## Table: density, formation energy and mean nearest-neighbour distance of crystals that contain zirconium

I've put the density, formation energy and mean nearest-neighbour distance of 7 crystals that contain zirconium into the table below. The figures come from LDA calculations run in Quantum ESPRESSO 7.5.

<table>
<tr><th>crystal</th><th>structure</th><th>density (g/cm³)</th><th>formation energy (eV/atom)</th><th>mean nearest-neighbour distance (Å)</th></tr>
<tr><td>ZrO2</td><td>fluorite</td><td>6.44</td><td>−3.83</td><td>2.1774</td></tr>
<tr><td>Zr3TiO8</td><td>Pmm2</td><td>5.93</td><td>−3.69</td><td>1.9950</td></tr>
<tr><td>ZrHfSi2O8</td><td>I-4m2</td><td>5.94</td><td>−3.59</td><td>1.6992</td></tr>
<tr><td>ZrSiO4</td><td>P-4m2</td><td>5.22</td><td>−2.99</td><td>1.8750</td></tr>
<tr><td>ZrNbN2</td><td>P-6m2</td><td>8.11</td><td>−1.84</td><td>2.2024</td></tr>
<tr><td>Zr2Nb3N5</td><td>R-3m</td><td>8.18</td><td>−1.74</td><td>2.1995</td></tr>
<tr><td>ZrHf3Ni4Sn4</td><td>P-43m</td><td>10.29</td><td>−0.73</td><td>2.5946</td></tr>
</table>

The mean nearest-neighbour distance is largest for ZrHf3Ni4Sn4, at 2.5946 Å, and smallest for ZrHfSi2O8, at 1.6992 Å. Broadly, the larger the mean nearest-neighbour distance, the higher the density, though the rule is not strict. Take Zr3TiO8 and ZrHfSi2O8, which do not fit: the mean nearest-neighbour distance of Zr3TiO8 is larger (1.9950 Å, against 1.6992 Å for ZrHfSi2O8), whilst its density is lower (5.93 g/cm³, against 5.94 g/cm³).